### Surface energy and mean nearest-neighbour distance of films with (100) faces that contain silicon

For 18 films with (100) faces that contain silicon, the surface energy and mean nearest-neighbour distance were calculated with PET-OMat-S in UPET 0.3.1. The results are listed in the table below.

<table>
<tr><th>crystal</th><th>crystal structure</th><th>film</th><th>surface energy (J/m²)</th><th>mean nearest-neighbour distance (Å)</th></tr>
<tr><td>SiO2(100)</td><td>Pna2_1</td><td>5.1 Å</td><td>0.683</td><td>1.63</td></tr>
<tr><td>TiSiGe(100)</td><td>Fdd2</td><td>4.9 Å</td><td>1.135</td><td>2.39</td></tr>
<tr><td>NiPdSiGe(100)</td><td>Pmn2_1</td><td>6.8 Å</td><td>1.220</td><td>2.34</td></tr>
<tr><td>CoNiSi4(100)</td><td>C2/m</td><td>12.3 Å</td><td>1.299</td><td>2.30</td></tr>
<tr><td>Si5C(100)</td><td>Imm2</td><td>7.1 Å</td><td>1.334</td><td>2.02</td></tr>
<tr><td>HfNiSi2(100)</td><td>Pmn2_1</td><td>3.8 Å</td><td>1.387</td><td>2.40</td></tr>
<tr><td>Co2SiGe(100)</td><td>P2_1</td><td>9.0 Å</td><td>1.406</td><td>2.33</td></tr>
<tr><td>TiCoNiSi6(100)</td><td>I4mm</td><td>7.3 Å</td><td>1.407</td><td>2.35</td></tr>
<tr><td>Fe2SiGe(100)</td><td>P2_1</td><td>9.1 Å</td><td>1.520</td><td>2.34</td></tr>
<tr><td>LiZrSiP(100)</td><td>P4/nmm</td><td>7.1 Å</td><td>1.714</td><td>2.47</td></tr>
<tr><td>NdMn2Si2(100)</td><td>I4/mmm</td><td>3.9 Å</td><td>1.720</td><td>2.51</td></tr>
<tr><td>TiTaSi2(100)</td><td>Immm</td><td>7.1 Å</td><td>1.821</td><td>2.57</td></tr>
<tr><td>YIr2Si2(100)</td><td>I4/mmm</td><td>10.0 Å</td><td>1.983</td><td>2.52</td></tr>
<tr><td>W2MoSi6(100)</td><td>Fmmm</td><td>9.1 Å</td><td>2.033</td><td>2.54</td></tr>
<tr><td>NbPd2MoSi2(100)</td><td>Pmn2_1</td><td>5.6 Å</td><td>2.148</td><td>2.45</td></tr>
<tr><td>HfCoNiSi2(100)</td><td>I-4m2</td><td>7.5 Å</td><td>2.177</td><td>2.32</td></tr>
<tr><td>TiSi(100)</td><td>Pnma</td><td>9.8 Å</td><td>2.275</td><td>2.47</td></tr>
<tr><td>Hf2Si(100)</td><td>I4/mcm</td><td>13.0 Å</td><td>2.351</td><td>2.70</td></tr>
</table>

Of the crystals listed, Hf2Si(100) has the highest surface energy, 2.351 J/m², and SiO2(100) has the lowest, 0.683 J/m². With some exceptions, the crystals with higher surface energies are also those with larger mean nearest-neighbour distances. The tendency does not hold for HfCoNiSi2(100) and HfNiSi2(100). The surface energy of HfCoNiSi2(100), 2.177 J/m², is higher than that of HfNiSi2(100), 1.387 J/m², but its mean nearest-neighbour distance, 2.32 Å, is smaller than the 2.40 Å of HfNiSi2(100). In the same way, the mean nearest-neighbour distance of TiSi(100) (2.47 Å) is smaller than that of TiTaSi2(100) (2.57 Å), even though TiSi(100) has the higher surface energy of the two (2.275 J/m² and 1.821 J/m² respectively). Among the 4 crystals that contain germanium, the surface energy averages 1.320 J/m², and among the others it averages 1.738 J/m².